Below are the Young's modulus, Debye temperature and effective electron mass of 15 crystals of two elements, all computed with r2SCAN using VASP 6.6.1.

| crystal | structure | Young's modulus (GPa) | elastic Debye temperature (K) | electron mass (mₑ) |
|---|---|---|---|---|
| SnC | zinc blende | 228.2 | 485.57 | 0.1 |
| CdSe | zinc blende | 41.3 | 181.25 | 0.1 |
| Mg2Si | antifluorite | 120.4 | 601.47 | 0.2 |
| Si3Sn | P-4m2 | 127.6 | 437.80 | 0.3 |
| Si3Ge | P3m1 | 159.7 | 549.05 | 0.3 |
| MgS | P6_3mc | 57.7 | 381.02 | 0.3 |
| BAs | zinc blende | 310.9 | 700.50 | 0.3 |
| BP | wurtzite | 392.7 | 1104.96 | 0.3 |
| InS | Pnnm | 48.5 | 227.08 | 0.4 |
| SnS2 | I-42d | 20.9 | 165.97 | 0.4 |
| SiO2 | P3_221 | 96.0 | 572.92 | 0.5 |
| GaF3 | R-3c | 115.9 | 488.09 | 0.5 |
| MnF2 | P4_2/mnm | 80.3 | 388.64 | 0.5 |
| Nb2O5 | Pmmn | 152.5 | 492.57 | 0.7 |
| HfS2 | Pca2_1 | 131.9 | 336.75 | 0.8 |

A higher Debye temperature tends to go with a higher Young's modulus. Compare Mg2Si and SnC: the Debye temperature of Mg2Si is higher (601.47 K against 485.57 K), but its Young's modulus is lower (120.4 GPa against 228.2 GPa). Of the crystals, 4 contain sulfur. Their mean Young's modulus is 64.8 GPa, against 166.0 GPa for the others.